## Densities of states near the Fermi level of crystals that contain silver

VASP 6.6.1 calculations with LAK gave the densities of states near the Fermi level of the 10 crystals that contain silver set out in the table. The geometries used here come from an earlier relaxation with r2SCAN. Unlike the other columns, the mean atomic mass is not a computed quantity but follows from the formula.

```
crystal	structure	DOS within 0.2 eV of the Fermi level (states/eV per atom)	mean atomic mass (u)
Ag2PdSn	P2_1/m	0.318	110.2
AgSn2Pb2	Ccc2	0.516	151.9
Al3Cu2Ag	P2/m	0.288	52.7
BaAg5	P6/mmm	0.517	112.8
CuAg2Sn	P3m1	0.341	99.5
Al4CuAgPt2	Cmmm	0.232	83.7
InAgAuPd	F-43m	0.305	131.5
InAgAu2Sn4	P2/m	0.405	136.4
Al5AgWMo	P4/mmm	0.114	65.3
Ag3Pd	P6_3/mmc	0.254	107.5
```

For density of states near the Fermi level, the extremes are BaAg5 at 0.517 states/eV per atom and Al5AgWMo at 0.114 states/eV per atom, the former being the highest and the latter the lowest in the set. Where the mean atomic mass is higher, the density of states near the Fermi level is mostly higher as well, though not in every case. Al4CuAgPt2 goes against this: its mean atomic mass is higher than that of Al3Cu2Ag (83.7 u against 52.7 u), yet its density of states near the Fermi level is lower (0.232 states/eV per atom against 0.288 states/eV per atom). Averaged over the 3 crystals that contain aluminium, the density of states near the Fermi level is 0.211 states/eV per atom. For the remainder the average is 0.379 states/eV per atom.

A caution: some of these crystals exist only on paper, and calculations like these cannot show whether they can be made.